The table holds calculated defect formation energy, maximum shift of a host atom and outward shift of the neighbours. It covers 8 silicon vacancies. The method is SevenNet-l3i5, and the program is SevenNet 0.13.0.

```
crystal	crystal structure	defect	defect formation energy (eV)	max. shift of a host atom (Å)	mean outward shift of neighbours (Å)
TaSiAs	P4/nmm	Si vacancy, cell of 23 atoms	2.00	0.2	-0.05
ZrTiSi4	P2/c	Si vacancy (next to 5 Si, 1 Ti and 4 Zr), cell of 35 atoms	1.65	0.1	0.01
LiSiBO4	I-4	Si vacancy, cell of 34 atoms	14.40	0.3	0.28
Ni6SiGe	P4/mmm	Si vacancy, cell of 31 atoms	2.97	0.0	0.00
In2Si2O7	C2/m	Si vacancy, cell of 32 atoms	14.72	0.3	0.02
Si3SnO8	Cmmm	Si vacancy (site 2 of 2), cell of 23 atoms	12.80	0.2	0.13
HfSi	Pnma	Si vacancy, cell of 31 atoms	0.26	0.1	-0.02
SiGe2	Pm	Si vacancy (site 4 of 4), cell of 23 atoms	1.77	0.3	-0.27
```

The outward shift of the neighbours ranges from -0.27 Å for the Si vacancy in SiGe2 to 0.28 Å for the Si vacancy in LiSiBO4. Crystals with a larger outward shift of the neighbours mostly have a higher defect formation energy as well. The Si vacancy in ZrTiSi4 and the Si vacancy in TaSiAs run against this tendency. The outward shift of the neighbours of the Si vacancy in ZrTiSi4 is larger, at 0.01 Å against -0.05 Å. Yet its defect formation energy is lower, at 1.65 eV against 2.00 eV. The Si vacancy in HfSi and the Si vacancy in SiGe2 are a further exception. The Si vacancy in HfSi has the larger outward shift of the neighbours, at -0.02 Å against -0.27 Å. Its defect formation energy is still lower, at 0.26 eV against 1.77 eV. For the 3 crystals that contain oxygen, the outward shift of the neighbours averages 0.14 Å. For all others it averages -0.07 Å. All defects are neutral. Their energies refer to atoms exchanged with the pure elements.